Crystals of three elements: maximum atomic spin moment and band gap

Below are the maximum atomic spin moment and band gap for 7 crystals of three elements, calculated with SCAN as implemented in GPAW. The geometries used here come from an earlier relaxation with r2SCAN.

| crystal | structure | max. spin moment of an atom (μB) | band gap (eV) |
|---|---|---|---|
| La3TiO6 | P-62m | 0.505 | 0.00 |
| Y3TiO6 | P-62m | 0.584 | 0.00 |
| SrRuO3 | I4/mcm | 1.413 | 0.00 |
| Ga2CoIr | P4/mmm | 1.136 | 0.00 |
| Ga4CoIr3 | Im-3m | 1.278 | 0.00 |
| MnBeSe2 | P-4m2 | 4.308 | 1.10 |
| RbFeF4 | P4/mmm | 4.198 | 2.40 |

On the whole, a larger band gap goes along with a larger maximum atomic spin moment in this set. The trend breaks for RbFeF4 relative to MnBeSe2, where a larger band gap (2.40 eV rather than 1.10 eV) comes with a maximum atomic spin moment that is smaller, namely 4.198 μB rather than 4.308 μB.